Outward shift of the neighbours, maximum shift of a host atom and defect formation energy computed for point defects in crystals that contain silicon

For 9 point defects in crystals that contain silicon, outward shift of the neighbours, maximum shift of a host atom and defect formation energy were computed at the SevenNet-l3i5 level with SevenNet 0.13.0, as listed below.

```json
[
  {"crystal": "TiSi3O8", "crystal structure": "P2/m", "defect": "Ti vacancy, cell of 47 atoms", "mean outward shift of neighbours (Å)": 0.089, "max. shift of a host atom (Å)": 0.3, "defect formation energy (eV)": 12.8},
  {"crystal": "Zr2HfSiO8", "crystal structure": "I-4", "defect": "O vacancy (4-fold site), cell of 23 atoms", "mean outward shift of neighbours (Å)": -0.267, "max. shift of a host atom (Å)": 0.3, "defect formation energy (eV)": 5.8},
  {"crystal": "SiC", "crystal structure": "I4/mmm", "defect": "Si-on-C antisite, +2% biaxial strain in the (001) plane, cell of 32 atoms", "mean outward shift of neighbours (Å)": 0.228, "max. shift of a host atom (Å)": 0.2, "defect formation energy (eV)": 3.7},
  {"crystal": "Si9Ge", "crystal structure": "Cm", "defect": "Si vacancy (site 7 of 9), cell of 29 atoms", "mean outward shift of neighbours (Å)": -0.245, "max. shift of a host atom (Å)": 0.4, "defect formation energy (eV)": 2.2},
  {"crystal": "SiGe6Sn5", "crystal structure": "P3m1", "defect": "Sn vacancy (site 1 of 5), cell of 35 atoms", "mean outward shift of neighbours (Å)": -0.461, "max. shift of a host atom (Å)": 0.6, "defect formation energy (eV)": 1.6},
  {"crystal": "TaSi3C4", "crystal structure": "P3m1", "defect": "Ta-on-Si antisite (site 1 of 3), cell of 32 atoms", "mean outward shift of neighbours (Å)": 0.151, "max. shift of a host atom (Å)": 0.2, "defect formation energy (eV)": 1.5},
  {"crystal": "Si3C2", "crystal structure": "R-3m", "defect": "C-on-Si antisite (next to 1 C), cell of 40 atoms", "mean outward shift of neighbours (Å)": -0.258, "max. shift of a host atom (Å)": 0.4, "defect formation energy (eV)": 1.2},
  {"crystal": "SiGe2Pb", "crystal structure": "Pmn2_1", "defect": "Ge vacancy (next to 1 Pb and 3 Si), cell of 31 atoms", "mean outward shift of neighbours (Å)": -0.413, "max. shift of a host atom (Å)": 2.0, "defect formation energy (eV)": 0.9},
  {"crystal": "TiTaSi4", "crystal structure": "F222", "defect": "Ti-on-Ta antisite, cell of 36 atoms", "mean outward shift of neighbours (Å)": -0.014, "max. shift of a host atom (Å)": 0.0, "defect formation energy (eV)": -0.4}
]
```

Of all entries, the Ge vacancy in SiGe2Pb reaches the largest maximum shift of a host atom (2.0 Å), while the Ti-on-Ta antisite in TiTaSi4 has the smallest (0.0 Å). As a rule, the entries with larger maximum shifts of a host atom show smaller outward shifts of the neighbours. The Si vacancy in Si9Ge and the O vacancy in Zr2HfSiO8 go against this: the Si vacancy in Si9Ge has the larger maximum shift of a host atom (0.4 Å against 0.3 Å), yet its outward shift of the neighbours is larger, −0.245 Å against −0.267 Å. The 3 crystals that contain germanium have a mean maximum shift of a host atom of 1.0 Å, the others one of 0.2 Å.